The longitudinal speed of sound, maximum atomic spin moment, bulk modulus and transverse speed of sound below were calculated for 11 crystals of three elements with PBEsol, using the unnamed plane-wave code.

| crystal | longitudinal speed of sound (km/s) | max. spin moment of an atom (μB) | bulk modulus (GPa) | transverse speed of sound (km/s) |
|---|---|---|---|---|
| Na6MnCl8 (Fm-3m) | 4.18 | 4.337 | 22.38 | 2.39 |
| TiMnRh2 (Heusler) | 5.87 | 3.656 | 207.12 | 3.00 |
| LaNdS2 (P4/mmm) | 4.84 | 3.315 | 82.42 | 2.71 |
| FeCo2Pb (Heusler) | 4.22 | 2.947 | 161.54 | 1.72 |
| MnZnF6 (Fm-3m) | 6.36 | 2.477 | 95.16 | 3.19 |
| Na3CrF6 (P-31c) | 4.70 | 2.342 | 39.34 | 2.50 |
| MgCr2O4 (I4_1/amd) | 7.62 | 2.298 | 180.13 | 3.66 |
| Fe6Si2B (P-62m) | 7.05 | 2.168 | 221.82 | 3.74 |
| V2CrRh5 (Amm2) | 6.39 | 1.696 | 256.91 | 3.53 |
| AlFe2Sn (P-3m1) | 6.02 | 0.751 | 178.09 | 3.29 |
| Al4Co3Ni (Im-3m) | 6.94 | 0.247 | 186.35 | 3.72 |

By and large, the crystals with the higher transverse speed of sound are those with the smaller maximum atomic spin moment. TiMnRh2 and FeCo2Pb break the pattern. The transverse speed of sound of TiMnRh2 is higher (3.00 km/s against 1.72 km/s), but its maximum atomic spin moment is larger (3.656 μB against 2.947 μB). For the 3 crystals that contain manganese, the mean maximum atomic spin moment comes to 3.490 μB. The remaining crystals give 1.970 μB. For Fe6Si2B and Al4Co3Ni, transverse speed of sound is nearly equal (3.74 km/s against 3.72 km/s), while maximum atomic spin moment differs clearly (2.168 μB against 0.247 μB). Of all entries, Na6MnCl8 has the largest maximum atomic spin moment (4.337 μB) and Al4Co3Ni the smallest (0.247 μB).